Calculations with PBEsol in GPAW provided the formation energy and mean nearest-neighbour distance of 13 crystals that contain zirconium, which are summarized in the table below. The results here do not indicate whether every crystal listed can be made. Several may exist only on paper.

```
crystal     structure  formation energy (eV/atom)  mean nearest-neighbour distance (Å)
ZrHfSi4          P2/c                      -0.640                               2.6308
SrSc2ZrO6      P4/mmm                      -2.960                               2.1226
ZrHf2C3          Immm                      -0.980                               2.3114
ZrHfCN         P4/mmm                      -1.494                               2.2890
ZrSnPb2O6        I4/m                      -2.019                               2.1747
Zr3Ru2WSi3       Amm2                      -0.880                               2.5652
Zr2WMoTe16       I422                      -0.336                               2.8330
Zr2HfTiN4        Cccm                      -1.904                               2.2041
Ba3ZrTi2O9       Cmmm                      -3.242                               2.1515
BaZrIn6        P4/mmm                      -0.271                               3.1842
ZrTiGe2O8        P2/m                      -2.472                               1.9318
ZrHf2TiO8        Amm2                      -3.363                               2.0092
Zr3Cu4Ge2       P-62m                      -0.547                               2.5234
```

The formation energy ranges from -3.363 eV/atom for ZrHf2TiO8 to -0.271 eV/atom for BaZrIn6. The formation energy and the mean nearest-neighbour distance tend to rise together: a higher formation energy usually comes with a larger mean nearest-neighbour distance.

An exception is found in ZrTiGe2O8 and Ba3ZrTi2O9. The formation energy is -2.472 eV/atom for ZrTiGe2O8 and -3.242 eV/atom for Ba3ZrTi2O9, so ZrTiGe2O8 has the higher formation energy, while its mean nearest-neighbour distance, 1.9318 Å, is smaller than that of Ba3ZrTi2O9, 2.1515 Å. The mean formation energy is -0.881 eV/atom for the crystals outside the group of 5 that contain oxygen, and -2.811 eV/atom within that group.